# A table of calculated band gaps for crystals of space group P-4m2

We calculated the band gaps of 13 crystals of space group P-4m2 with HSE06, using VASP, and collected the results in the table below. All calculations used structures previously relaxed with PBEsol. Unlike the other columns, the mean atomic mass was derived from the formula rather than calculated.

| crystal | band gap (eV) | mean atomic mass (u) |
|---|---|---|
| CdPbTe2 | 1.1 | 144 |
| In2SbN | 0.0 | 91 |
| NaCdCuTe2 | 1.4 | 91 |
| Cd2SeS | 1.8 | 84 |
| ZrHfS4 | 1.6 | 66 |
| Co2IN | 0.0 | 65 |
| HfTiS4 | 1.0 | 59 |
| Zr2SiGeS2 | 0.0 | 58 |
| ZnCdO2 | 1.5 | 52 |
| Lu2TaNbSi4O16 | 4.4 | 41 |
| Zr3SiO8 | 3.2 | 36 |
| Si11Sn | 0.9 | 36 |
| B3SbP4 | 0.0 | 35 |

Grouping the crystals showed a mean band gap of 3.0 eV for the 3 that contain oxygen, against 0.8 eV for all others. We found no systematic connection between the mean atomic mass and the band gap here.